Using VASP with r2SCAN, I calculated the density of states near the Fermi level and lattice parameter a of 11 crystals of space group P-62m that contain nickel, and these are the values. Unlike the other columns, the mean atomic mass follows directly from the formula.

```
crystal,mean atomic mass (u),DOS within 0.2 eV of the Fermi level (states/eV per atom),a (Å)
Ni2P,49,0.6,5.8127
ZnNiAg,77,0.4,6.1751
ZrNiCu,71,0.7,6.6881
HfGaNi,102,0.3,6.8104
ZrGaNi,73,0.3,6.8489
ZrNiSn,90,0.4,6.8512
LaZnNi,88,0.7,7.2361
Zr6NiGe2,83,1.0,7.5460
Zr6Ga2Ni,83,1.1,7.8106
Zr6NiSn2,94,0.9,7.9386
Zr6In2Ni,93,1.2,8.0778
```

The lattice parameter a ranges from 5.8127 Å for Ni2P to 8.0778 Å for Zr6In2Ni. Broadly, the lattice parameter a rises with the density of states near the Fermi level across the table, though not in every case. One exception is Ni2P: its density of states near the Fermi level is higher than that of ZrGaNi (0.6 states/eV per atom against 0.3 states/eV per atom), yet its lattice parameter a is smaller (5.8127 Å against 6.8489 Å). The mean lattice parameter a is 7.3945 Å for the 7 crystals that contain zirconium and 6.5086 Å for the remaining ones.